# Results for crystals of space group R3m: maximum atomic spin moment and mean nearest-neighbour distance

For this table we calculated the maximum atomic spin moment and mean nearest-neighbour distance of 6 crystals of space group R3m, using PBEsol as implemented in Quantum ESPRESSO 7.5. Unlike the other columns, the mean atomic mass is worked out from the formula alone.

```
crystal	max. spin moment of an atom (μB)	mean atomic mass (u)	mean nearest-neighbour distance (Å)
AlFeAs2O6	3.685	32.87	1.856
MnNiAs2O6	2.554	35.95	1.880
Li2Mn3CoO8	2.376	26.12	1.885
ZrCrCN	1.883	42.31	2.135
CrCuS2	2.599	44.92	2.257
Co3NiCu	1.705	59.81	2.428
```

As a rule of thumb for this set, the larger the mean nearest-neighbour distance, the higher the mean atomic mass, with some exceptions. The trend does not hold for Li2Mn3CoO8 and AlFeAs2O6. Li2Mn3CoO8 has a larger mean nearest-neighbour distance than AlFeAs2O6 (1.885 Å and 1.856 Å). Its mean atomic mass of 26.12 u is still lower than the 32.87 u of AlFeAs2O6. The mean nearest-neighbour distance spans from 1.856 Å for AlFeAs2O6 up to 2.428 Å for Co3NiCu. Not all of these crystals are necessarily makeable, and calculations like these cannot settle that. Some exist only on paper.